**Computed transverse speed of sound, mean nearest-neighbour distance and elastic constant C11 of crystals of two elements**

This table collects calculated transverse speed of sound, mean nearest-neighbour distance and elastic constant C11 for 16 crystals of two elements. The method throughout is LDA, and the program is the unnamed code.

```
crystal               transverse speed of sound (km/s)  mean nearest-neighbour distance (Å)  C11 (GPa)
Mg2Sn (antifluorite)                              2.86                                2.885         81
LaH2 (fluorite)                                   2.44                                2.407         94
InAs (wurtzite)                                   2.18                                2.607        100
Al3Cd (P-6m2)                                     2.28                                2.823        109
InP (wurtzite)                                    2.61                                2.521        119
GeSe (rock salt)                                  2.95                                2.758        198
ThRh3 (Cu3Au type)                                2.60                                2.856        315
MnFe (CsCl type)                                  3.60                                2.374        368
LiPt7 (Fm-3m)                                     2.25                                2.723        373
TiPt3 (Cu3Au type)                                2.69                                2.739        410
IrO2 (Pa-3)                                       3.49                                1.975        531
TaN (P-62m)                                       3.71                                2.063        582
MoO3 (ReO3 type)                                  5.19                                1.882        609
TcO3 (ReO3 type)                                  5.19                                1.852        629
OsO3 (ReO3 type)                                  4.10                                1.851        672
VN (rock salt)                                    5.40                                2.021        751
```

- The highest transverse speed of sound in the table belongs to VN (5.40 km/s). The lowest transverse speed of sound belongs to InAs (2.18 km/s).
- As a rule, crystals with a higher elastic constant C11 also have a higher transverse speed of sound, though the tendency is not strict.
- LiPt7 and Mg2Sn show an exception. The elastic constant C11 is higher for LiPt7 (373 GPa, against 81 GPa for Mg2Sn), yet the transverse speed of sound of LiPt7 is lower: 2.25 km/s against 2.86 km/s.
- For the 4 crystals that contain oxygen, the mean transverse speed of sound comes to 4.49 km/s. The remaining crystals give a mean of 2.96 km/s.
- Although the elastic constant C11 of MnFe (368 GPa) is close to that of LiPt7 (373 GPa), their transverse speeds of sound are well apart, at 3.60 km/s and 2.25 km/s.